## Sheets that contain oxygen: band gap and mean nearest-neighbour distance from calculations

Let's start with the table. It holds the band gap and mean nearest-neighbour distance of 9 sheets that contain oxygen, all computed with LDA in CP2K.

```
crystal,form,band gap (eV),mean nearest-neighbour distance (Å)
LaIO,2 layers,3.6,2.7216
CdO,single layer,0.0,2.2489
ZnPbO2,2 layers,0.0,2.1121
CuPbO2,single layer,0.0,2.0092
CuSnO2,3 layers,0.0,1.9950
ZrTiSeSO4,single layer,0.7,1.9765
CuGeO2,single layer,0.0,1.9362
CuO,single layer,0.0,1.9158
ZrTiSeO5,single layer,0.7,1.8817
```

If you scan the mean nearest-neighbour distance column, the top value belongs to LaIO with 2.7216 Å and the bottom value to ZrTiSeO5 with 1.8817 Å. Sorting by band gap tells you little about the mean nearest-neighbour distance. The two don't follow each other in any obvious way in this set.